## Results for crystals of three elements: density and elastic constant C11

Below are the density and elastic constant C11 of 17 crystals of three elements. All values were calculated with RPBE in SIESTA 5.4.2.

| crystal | structure | density (g/cm³) | C11 (GPa) |
|---|---|---|---|
| NaAuHg | P-6m2 | 10.22 | 96.47 |
| Al4CoPt | I422 | 6.46 | 158.09 |
| HfNbCl6 | Fm-3m | 3.32 | 128.51 |
| BaAuBi | P6_3/mmc | 8.56 | 85.05 |
| NiReSb | half-Heusler | 11.61 | 200.09 |
| SiGe2Sn | P-4m2 | 4.49 | 104.08 |
| Zn2SeS | P-4m2 | 4.46 | 101.42 |
| Sc3GaC | Pm-3m | 3.89 | 212.06 |
| TiMoN2 | P-3m1 | 7.09 | 499.37 |
| RbHgF3 | cubic perovskite | 5.63 | 94.77 |
| Lu2Mg9Sc | P-3m1 | 3.44 | 81.53 |
| BaAgBi | P6_3/mmc | 7.04 | 77.32 |
| ZrSnO3 | cubic perovskite | 5.78 | 268.00 |
| ZrGe2Sn | P-4m2 | 4.70 | 60.58 |
| TiNbCl6 | Fm-3m | 2.56 | 113.14 |
| TiAlRu2 | Heusler | 7.99 | 315.82 |
| Cd2TeS | R3m | 4.92 | 56.70 |

We saw no clear link between the elastic constant C11 and the density of these crystals. The lowest elastic constant C11 in the table belonged to Cd2TeS (56.70 GPa), the highest to TiMoN2 (499.37 GPa).